Calculations with SevenNet-0 in SevenNet provided the volume per atom, density and lattice parameter b of 9 crystals of space group Pna2_1 that contain oxygen, which are presented in the following table.

<table>
<tr><th>crystal</th><th>volume per atom (Å³)</th><th>density (g/cm³)</th><th>b (Å)</th></tr>
<tr><td>InCuO2</td><td>17.537</td><td>5.0</td><td>6.78</td></tr>
<tr><td>GeO2</td><td>16.297</td><td>3.6</td><td>7.25</td></tr>
<tr><td>RbAlO2</td><td>16.160</td><td>3.7</td><td>7.96</td></tr>
<tr><td>SiO2</td><td>15.597</td><td>2.1</td><td>7.14</td></tr>
<tr><td>NbPO4</td><td>13.740</td><td>3.8</td><td>5.01</td></tr>
<tr><td>LiGaO2</td><td>11.235</td><td>4.0</td><td>6.46</td></tr>
<tr><td>GaInO3</td><td>11.099</td><td>7.0</td><td>5.31</td></tr>
<tr><td>LiAlO2</td><td>10.476</td><td>2.6</td><td>6.34</td></tr>
<tr><td>CO2</td><td>7.694</td><td>3.2</td><td>5.53</td></tr>
</table>

Crystals with a larger lattice parameter b tend to have a larger volume per atom as well, although the trend is not without exceptions. LiAlO2 and NbPO4 go against this tendency. LiAlO2 has the larger lattice parameter b of the two (6.34 Å against 5.01 Å). Yet its volume per atom is smaller: 10.476 Å³ against 13.740 Å³. Moving down the group for the element that varies gives CO2 5.53 Å, SiO2 7.14 Å, GeO2 7.25 Å, with an increase in lattice parameter b at every step. The largest lattice parameter b in the table belongs to RbAlO2, with 7.96 Å. At the other end of the range lies NbPO4, with 5.01 Å.